### Results for crystals of space group P-1 that contain oxygen: Poisson's ratios

The table below lists the Poisson's ratios of 11 crystals of space group P-1 that contain oxygen, calculated with MACE-MPA-0 in MACE. The mean atomic mass follows from the formula alone and was not calculated.

| crystal | mean atomic mass (u) | Poisson's ratio |
|---|---|---|
| Y2TaNbO8 | 48.30 | 0.306 |
| BaSrCu2O4 | 52.00 | 0.303 |
| In2AsO5 | 48.07 | 0.287 |
| Li3GaMo2As2O14 | 29.83 | 0.282 |
| CsKTl2O2 | 102.13 | 0.282 |
| TiSiSn2O8 | 36.78 | 0.265 |
| ZrSi2GeO8 | 29.00 | 0.252 |
| HfSi2GeO8 | 36.27 | 0.250 |
| Li4GeO4 | 18.27 | 0.249 |
| Si2GeSnO8 | 31.29 | 0.241 |
| TiSi2GeO8 | 25.39 | 0.232 |

There is a general tendency for the mean atomic mass to be higher in crystals whose Poisson's ratio is higher, with some departures. This does not hold for Y2TaNbO8 and CsKTl2O2. Although the Poisson's ratio of Y2TaNbO8 is higher (0.306 compared with 0.282), its mean atomic mass is lower (48.30 u compared with 102.13 u). Li3GaMo2As2O14 and HfSi2GeO8 form a further exception: Li3GaMo2As2O14 has the higher Poisson's ratio (0.282 against 0.250), yet its mean atomic mass of 29.83 u is lower than the 36.27 u of HfSi2GeO8. Of the crystals listed, Y2TaNbO8 has the highest Poisson's ratio, at 0.306, while TiSi2GeO8 has the lowest, at 0.232.